In the table below, 18 crystals of space group Pm-3m that contain carbon are listed together with their density and lattice parameter a, which were calculated with SevenNet-l3i5 using SevenNet. It should be noted that the mean atomic mass is taken from the formula rather than from the calculations.

```
crystal  density (g/cm³)   a (Å)  mean atomic mass (u)
Mn3AlC               6.1  3.8081                 40.76
AlFe3C               6.5  3.7547                 41.31
MgNi3C               6.4  3.8121                 42.48
Mg3TeC               3.9  4.4962                 42.51
AlCo3C               6.9  3.7237                 43.16
Mn4C                 7.2  3.7645                 46.35
Fe4C                 7.3  3.7703                 47.08
ZnFe3C               7.6  3.7738                 48.99
Mn3GaC               7.3  3.8263                 49.31
Mn3GeC               7.6  3.7940                 49.89
Zr4C3N               6.6  4.6997                 51.87
Sc3InC               4.6  4.5577                 52.34
Ti3InC               5.9  4.2493                 54.09
Co3SnC               9.0  3.8427                 61.50
Zr3HfC4              8.0  4.7058                 62.53
ScRh3C               8.8  4.1057                 73.14
Ta3NbC4             12.6  4.4868                 85.47
La3AlC               5.4  5.2062                 91.14
```

For most entries, a higher mean atomic mass is accompanied by a larger lattice parameter a. This does not hold for Mn3GeC and Mg3TeC. The mean atomic mass of Mn3GeC is higher (49.89 u against 42.51 u), but its lattice parameter a is smaller (3.7940 Å against 4.4962 Å). For the 3 crystals that contain iron, the mean lattice parameter a is 3.7663 Å. For the remaining crystals it is 4.2053 Å.